Point defects in crystals that contain tellurium: calculated change in volume per atom and distance to the site's neighbours

Gathered in the table are 20 point defects in crystals that contain tellurium, together with their change in volume per atom and distance to the site's neighbours as calculated with VASP using r2SCAN+D3(BJ).

<table>
<tr><th>crystal</th><th>crystal structure</th><th>defect</th><th>change in volume (%)</th><th>mean distance to neighbours (Å)</th></tr>
<tr><td>W3MoTe2Se6</td><td>Pmm2</td><td>I-doped, cell of 24 atoms</td><td>-0.4</td><td>2.7500</td></tr>
<tr><td>ZrTiTeSe3</td><td>Pm</td><td>Sn-doped, cell of 24 atoms</td><td>2.8</td><td>2.7592</td></tr>
<tr><td>InSiTe3</td><td>P-31m</td><td>Sn-doped, cell of 30 atoms</td><td>0.2</td><td>3.0698</td></tr>
<tr><td>TiSnTe2S2</td><td>P3m1</td><td>P-doped, cell of 24 atoms</td><td>-0.3</td><td>2.5478</td></tr>
<tr><td>Al2TeSe</td><td>P3m1</td><td>I-doped, cell of 32 atoms</td><td>-0.2</td><td>2.8811</td></tr>
<tr><td>Ga2TeSe</td><td>P6_3mc</td><td>As-doped, cell of 32 atoms</td><td>-1.4</td><td>2.4407</td></tr>
<tr><td>Pt3TeSe5</td><td>P3m1</td><td>20% P</td><td>-3.3</td><td>2.4178</td></tr>
<tr><td>Pt3TeSe4S</td><td>Cm</td><td>Br-doped, cell of 27 atoms</td><td>0.9</td><td>2.7052</td></tr>
<tr><td>CuTe</td><td>Pmmn</td><td>6.25% Bi</td><td>-0.4</td><td>2.7808</td></tr>
<tr><td>Mo4Te5Se3</td><td>Pm</td><td>10% P</td><td>-2.2</td><td>2.4184</td></tr>
<tr><td>ZrPtTeSe3</td><td>P3m1</td><td>Sb-doped, cell of 24 atoms</td><td>-1.4</td><td>2.6330</td></tr>
<tr><td>W4TeSe6S</td><td>P3m1</td><td>Br-doped, cell of 48 atoms</td><td>-0.5</td><td>2.6429</td></tr>
<tr><td>TeSe</td><td>P3_221</td><td>I-doped, +1.6% biaxial strain in the (0001) plane, cell of 24 atoms</td><td>2.1</td><td>3.0297</td></tr>
<tr><td>Pt4Te3Se3S2</td><td>P3m1</td><td>16.7% Cl</td><td>0.9</td><td>2.6556</td></tr>
<tr><td>Sb2TeSe2</td><td>R3m</td><td>P-doped, cell of 35 atoms</td><td>-1.8</td><td>2.6067</td></tr>
<tr><td>BiSb3Te6</td><td>R3m</td><td>As-doped, cell of 30 atoms</td><td>-2.2</td><td>2.7478</td></tr>
<tr><td>TiTe2</td><td>CdI2 type</td><td>Zr-doped, cell of 27 atoms</td><td>1.7</td><td>2.8584</td></tr>
<tr><td>NbMoTeSe3</td><td>P3m1</td><td>Cl-doped, cell of 24 atoms</td><td>-0.7</td><td>2.5236</td></tr>
<tr><td>WMoTeSe3</td><td>P3m1</td><td>16.7% In</td><td>2.1</td><td>2.7438</td></tr>
<tr><td>InTe</td><td>P6_3/mmc</td><td>P-doped, cell of 32 atoms</td><td>-2.5</td><td>2.5351</td></tr>
</table>

The largest distance to the site's neighbours in the set belongs to Sn-doped InSiTe3 (3.0698 Å), and the smallest to Pt3TeSe5 with 20% P (2.4178 Å). The data suggest that the change in volume per atom is generally larger in crystals whose distance to the site's neighbours is larger. One departure from the trend concerns As-doped BiSb3Te6 and P-doped TiSnTe2S2. Although the distance to the site's neighbours of As-doped BiSb3Te6 is larger, at 2.7478 Å compared with 2.5478 Å, its change in volume per atom is smaller, -2.2 % against -0.3 %.